# Table of minimum direct gaps for crystals that contain oxygen

The table lists the minimum direct gaps of 9 crystals that contain oxygen, calculated with PBE0@PBE in GPAW 26.7.0. Before these runs, PBEsol relaxes each crystal structure. The mean atomic mass does not come from the calculations. It follows directly from the formula.

```
crystal            minimum direct gap (eV)  mean atomic mass (u)
Li8GeO6 (R-3)                          6.7                    15
NaClO4 (P4_2/nmc)                      7.9                    20
GaInO3 (R3c)                           4.1                    47
LiClO4 (P4_2/nmc)                      8.4                    18
Mg3B2O6 (Pnnm)                         8.4                    17
ZrGeO4 (Cmmm)                          4.0                    38
LuTaO4 (P-4m2)                         5.8                    70
RbPTeH2O3 (Cm)                         4.7                    37
SrZrAl2O6 (I-42m)                      5.4                    33
```

Crystals with a higher mean atomic mass mostly have a smaller minimum direct gap. One exception is LiClO4 compared with Li8GeO6. Its mean atomic mass is higher (18 u against 15 u), while its minimum direct gap is larger (8.4 eV against 6.7 eV).